The table below lists 10 crystals of space group P-42m that contain oxygen with their lattice parameter a and band gap, all calculated with PBEsol in VASP 6.6.1.

```
crystal         a (Å)  band gap (eV)
ZrHf2NbO8      5.0369          0.000
Hf2TiMoO8      5.0283          0.000
Hf2TiNbO8      5.0288          0.000
Li2AuAsO4      4.8038          0.222
MgZn2SnO4      4.7927          0.649
NaAgO          4.8668          0.721
ZrHf2MoO8      5.0323          0.865
ZrTi3O8        4.8468          2.427
LaScAl4Bi2O12  5.2546          2.531
Hf2TiGeO8      5.0324          2.851
```

If we compare the lattice parameter a with the band gap, no consistent pattern appears for these crystals. Among these crystals, LaScAl4Bi2O12 has the largest lattice parameter a, at 5.2546 Å, and MgZn2SnO4 the smallest lattice parameter a, at 4.7927 Å. ZrHf2MoO8 and Hf2TiGeO8 have nearly the same lattice parameter a (5.0323 Å and 5.0324 Å), yet their values of band gap differ clearly: 0.865 eV against 2.851 eV.